**Calculated maximum shift of a host atom and density of states near the Fermi level for oxygen interstitials**

Each row below is one of 7 oxygen interstitials, with its maximum shift of a host atom and density of states near the Fermi level as calculated by the unnamed code using PBEsol.

\begin{tabular}{lrrrr}
\hline
crystal & crystal structure & defect & max. shift of a host atom (Å) & DOS within 0.4 eV of the Fermi level (states/eV per atom) \\
\hline
HfMoAs2 & Imm2 & O interstitial, cell of 37 atoms & 0.152 & 0.281 \\
Ir & fcc & O interstitial, cell of 28 atoms & 0.177 & 0.957 \\
Pt5Rh3 & I4/mmm & O interstitial, cell of 33 atoms & 0.265 & 1.460 \\
NbPt8 & I4/mmm & O interstitial, cell of 28 atoms & 0.286 & 0.765 \\
SiGe2Sn & R3m & O interstitial, cell of 33 atoms & 0.430 & 0.083 \\
CuAg5Sn2 & Pmm2 & O interstitial, cell of 33 atoms & 0.449 & 0.272 \\
CsO2 & I4/mmm & O interstitial, −2\% biaxial strain in the (001) plane, cell of 25 atoms & 0.537 & 1.165 \\
\hline
\end{tabular}

The maximum shift of a host atom spans from 0.152 Å for the O interstitial in HfMoAs2 up to 0.537 Å for the O interstitial in CsO2. We see no clear connection between density of states near the Fermi level and maximum shift of a host atom across these crystals.